Computed maximum atomic spin moment and mean nearest-neighbour distance for films that contain gallium

The maximum atomic spin moment and mean nearest-neighbour distance shown here for 6 films that contain gallium were not measured but calculated, with PBE as implemented in GPAW 26.7.0.

| crystal | crystal structure | film | max. spin moment of an atom (μB) | mean nearest-neighbour distance (Å) |
|---|---|---|---|---|
| Ga2NiSe4(101) | I-42m | 9.8 Å | 1.1 | 2.37 |
| V4GaS8(001) | F-43m | 9.8 Å | 1.3 | 2.30 |
| MnGa(101) | – | 9 Å, Ga at the surface | 3.0 | 2.63 |
| GaCo2Sn(110) | P4/mmm | 6.4 Å | 0.5 | 2.54 |
| MnGaNi2(100) | I4/mmm | 5.7 Å | 3.8 | 2.48 |
| Al2GaCo3(100) | – | 8 Å, Ga at the surface | 1.3 | 2.45 |

The mean nearest-neighbour distance was largest for MnGa(101), at 2.63 Å, and smallest for V4GaS8(001), at 2.30 Å. The values in the table gave no indication that the maximum atomic spin moment depended on the mean nearest-neighbour distance in a systematic way.